**Computed mean nearest-neighbour distance and surface energy across films that contain fluorine**

The table below lists mean nearest-neighbour distance and surface energy for 8 films that contain fluorine, all calculated at the PET-MAD-S 1.6 level with UPET.

| crystal | crystal structure | film | mean nearest-neighbour distance (Å) | surface energy (J/m²) |
|---|---|---|---|---|
| BaCdSbF(100) | P4/nmm | 4.6 Å | 2.6561 | 0.5 |
| SrF2(111) | fluorite | 6.6 Å | 2.4696 | 0.4 |
| BaSrF4(11-20) | R-3m | 4.3 Å | 2.4246 | 0.5 |
| CaF2(111) | fluorite | 12.5 Å | 2.3417 | 0.5 |
| CdF2(110) | fluorite | 11.2 Å | 2.2874 | 0.7 |
| Cd2HgF6(100) | Immm | 3.8 Å | 2.2511 | 0.5 |
| CaMgF4(010) | Cmmm | 3.6 Å | 2.0658 | 0.8 |
| MgF2(001) | rutile | 6.2 Å | 1.8931 | 1.1 |

Looking across the table, mean nearest-neighbour distance tends to fall as surface energy rises, although the trend is not strict. For BaCdSbF(100) and SrF2(111), things go the other way: BaCdSbF(100) leads in surface energy with 0.5 J/m² against 0.4 J/m², but its mean nearest-neighbour distance is larger, at 2.6561 Å compared with 2.4696 Å. For surface energy, the range runs from 0.4 J/m² for SrF2(111) up to 1.1 J/m² for MgF2(001).